The values in the table are computed ones: the band gap, effective electron mass and effective hole mass of 13 crystals of four elements, from r2SCAN runs in the unnamed plane-wave code. The crystal structures were relaxed beforehand with PBEsol, a different method from the one used for these values. The mean atomic mass is not a calculated property here. It is taken straight from the composition given by the formula.

```
crystal              band gap (eV)  electron mass (mₑ)  mean atomic mass (u)  hole mass (mₑ)
Ga3In2AsN4 (P1)                0.6               0.067                    57           0.174
AlGa5As3P3 (Cm)                1.5               0.144                    58           0.208
Zn2CdHgS4 (P3m1)               1.3               0.150                    72           0.438
Ba3ZrSn2O9 (P4/mmm)            2.3               0.282                    59           1.804
Mg3ZrHf2O9 (P4/mmm)            1.5               0.298                    44           1.699
MgZn3Si4N8 (P1)                4.0               0.340                    28           1.165
ZrSiGe2O6 (Pmm2)               2.1               0.383                    36           0.600
InCo4AuSe8 (F-43m)             0.3               0.449                    84           0.494
SrSc2SnO6 (R32)                1.9               0.457                    39           1.615
ScAl2Ga3As6 (P3m1)             1.2               0.588                    63           0.297
LaLuAl2O6 (P4/nbm)             4.0               0.641                    46           1.167
LuScTa2O8 (Cm)                 4.2               1.895                    59           2.734
Zr2Hf2SnO10 (R-3m)             3.4               1.972                    55           0.858
```

In the effective hole mass column the two ends are LuScTa2O8 and Ga3In2AsN4: LuScTa2O8 has the largest effective hole mass with 2.734 mₑ, and Ga3In2AsN4 the smallest effective hole mass with 0.174 mₑ. If you compare two crystals from the table, the one with the larger effective hole mass usually also has the larger band gap. Compare Mg3ZrHf2O9 with Zr2Hf2SnO10. Although Mg3ZrHf2O9 has a larger effective hole mass (1.699 mₑ versus 0.858 mₑ), its band gap is smaller (1.5 eV versus 3.4 eV). Another exception appears when InCo4AuSe8 is compared with AlGa5As3P3. Although InCo4AuSe8 has the larger effective hole mass of the two (0.494 mₑ versus 0.208 mₑ), its band gap of 0.3 eV is smaller than the value of 1.5 eV found for AlGa5As3P3. Of the crystals in the table, 7 contain oxygen. Their mean effective hole mass is 1.497 mₑ, while the others have a mean of 0.463 mₑ.